The table below lists defect formation energy and outward shift of the neighbours for 9 selenium vacancies in crystals that contain selenium. All values were calculated with PET-MAD-S 1.6 in UPET.

```
crystal      crystal structure                                                       defect  defect formation energy (eV)  mean outward shift of neighbours (Å)
ZrSnSe4                      –  Se vacancy (next to 2 Sn and 1 Zr), sheet, cell of 35 atoms                           0.9                                  0.36
CuSe2                     Pa-3                                 Se vacancy, cell of 23 atoms                           1.0                                  0.10
Pb4TeSe3                  Cmmm                   Se vacancy (site 2 of 2), cell of 31 atoms                           2.8                                  0.10
Zr4HfSe10                 R-3m                   Se vacancy (site 3 of 5), cell of 44 atoms                           0.2                                  0.05
Sb2TeSe2                     –            Se vacancy (6-fold site), sheet, cell of 34 atoms                           1.4                                  0.01
Zr2Ge2SeS                 P4mm                                 Se vacancy, cell of 23 atoms                           3.3                                  0.01
Ge2Sb2Se5                    –  Se vacancy (next to 3 Ge and 3 Sb), sheet, cell of 35 atoms                           1.8                                 -0.03
Li2Mg3As2Se             P4/mmm                                 Se vacancy, cell of 31 atoms                           4.0                                 -0.10
MgZnSeS                   P3m1                  Se vacancy (next to 4 Mg), cell of 47 atoms                           4.3                                 -0.20
```

The outward shift of the neighbours ranges from -0.20 Å for the Se vacancy in MgZnSeS to 0.36 Å for the Se vacancy in ZrSnSe4. Crystals with a larger outward shift of the neighbours mostly have a lower defect formation energy. Compare the Se vacancy in Pb4TeSe3 and the Se vacancy in Sb2TeSe2. Outward shift of the neighbours: 0.10 Å and 0.01 Å. Defect formation energy: 2.8 eV and 1.4 eV. So the Se vacancy in Pb4TeSe3 has the larger outward shift of the neighbours but the higher defect formation energy. Mean outward shift of the neighbours: 0.14 Å for the 3 crystals that contain zirconium, -0.02 Å for the rest. All defects are neutral. Energies refer to exchange of atoms with the pure elements.